The table below lists the lattice parameter b, lattice parameter c and mean nearest-neighbour distance of 7 crystals of space group Cmm2, calculated with rVV10 in the unnamed plane-wave code.

```
crystal      b (Å)  c (Å)  mean nearest-neighbour distance (Å)
Ba3ZrTi2O9  17.289  4.218                               2.1314
Ba3HfTi2O9  17.271  4.200                               2.1320
Ba3Ti2SnO9  17.239  4.185                               2.1324
CdSn5O6     16.397  4.821                               2.2301
CdSn5S6     21.539  4.063                               2.6935
WMoTe4      14.478  6.218                               2.7640
CdSn5Se6    22.306  4.096                               2.8988
```

Where the lattice parameter c is larger, the lattice parameter b is in most cases smaller. One case against the tendency: Ba3ZrTi2O9, with a larger lattice parameter c than Ba3Ti2SnO9 (4.218 Å against 4.185 Å), has a lattice parameter b of 17.289 Å, which is larger than the 17.239 Å of Ba3Ti2SnO9.

These results say nothing about whether each crystal can be made. Several exist only on paper.